## Crystals that contain oxygen, calculated effective electron mass and mean nearest-neighbour distance

Listed below are 10 crystals that contain oxygen together with their effective electron mass and mean nearest-neighbour distance. All values were calculated with LAK using VASP 6.6.1.

| crystal | electron mass (mₑ) | mean nearest-neighbour distance (Å) |
|---|---|---|
| CaZnO2 (R-3m) | 0.33 | 2.259 |
| LiBrO3 (R3m) | 0.75 | 1.721 |
| Na2MoO4 (spinel) | 4.78 | 1.947 |
| Ba2TiPbO6 (Fm-3m) | 0.35 | 2.208 |
| GeO2 (P3_221) | 0.39 | 1.768 |
| LuYAl2O6 (P4/mmm) | 0.48 | 1.994 |
| Zr3GeO8 (Pmmm) | 0.39 | 2.037 |
| LaAlO3 (R-3c) | 0.71 | 2.042 |
| Y2GaInO6 (R3) | 0.37 | 2.098 |
| NbBiO4 (I4_1/amd) | 0.53 | 1.962 |

The largest effective electron mass in the table is found for Na2MoO4 (4.78 mₑ), the smallest for CaZnO2 (0.33 mₑ). A tendency can be seen for the effective electron mass to be smaller in crystals whose mean nearest-neighbour distance is larger. LaAlO3 and GeO2 go against this. Although the mean nearest-neighbour distance of LaAlO3 (2.042 Å) is larger than that of GeO2 (1.768 Å), a larger effective electron mass is obtained for LaAlO3: 0.71 mₑ against 0.39 mₑ. Although the mean nearest-neighbour distance is nearly the same for Na2MoO4 (1.947 Å) and NbBiO4 (1.962 Å), their effective electron mass is not: 4.78 mₑ for Na2MoO4, 0.53 mₑ for NbBiO4.